Computed maximum atomic spin moment and density of states near the Fermi level for films with (0001) faces that contain cobalt

For 6 films with (0001) faces that contain cobalt, we calculated the maximum atomic spin moment and density of states near the Fermi level with WC, using FLEUR, and the results are collected in the table below. Before these calculations, the structures had been relaxed with PBEsol.

```
crystal       crystal structure                     film  max. spin moment of an atom (μB)  DOS within 0.2 eV of the Fermi level (states/eV per atom)
Co3Ir2(0001)                  –  10 Å, Ir at the surface                               1.7                                                      1.123
CoNi3(0001)            P6_3/mmc                    6.0 Å                               1.9                                                      1.469
Co3Rh2(0001)                  –  10 Å, Rh at the surface                               1.8                                                      1.343
Co(0001)               P6_3/mmc                    6.0 Å                               1.7                                                      1.165
Co3Mo(0001)            P6_3/mmc                    8.1 Å                               0.6                                                      1.059
CoIr2(0001)           CdI2 type                   19.1 Å                               1.5                                                      1.259
```

There is a broad tendency for the density of states near the Fermi level to be higher in crystals whose maximum atomic spin moment is larger. The trend does not hold for Co3Ir2(0001) and CoIr2(0001). Although the maximum atomic spin moment of Co3Ir2(0001), 1.7 μB, is larger than that of CoIr2(0001), 1.5 μB, its density of states near the Fermi level is lower, at 1.123 states/eV per atom against 1.259 states/eV per atom. The density of states near the Fermi level ranges from 1.059 states/eV per atom for Co3Mo(0001) up to 1.469 states/eV per atom for CoNi3(0001).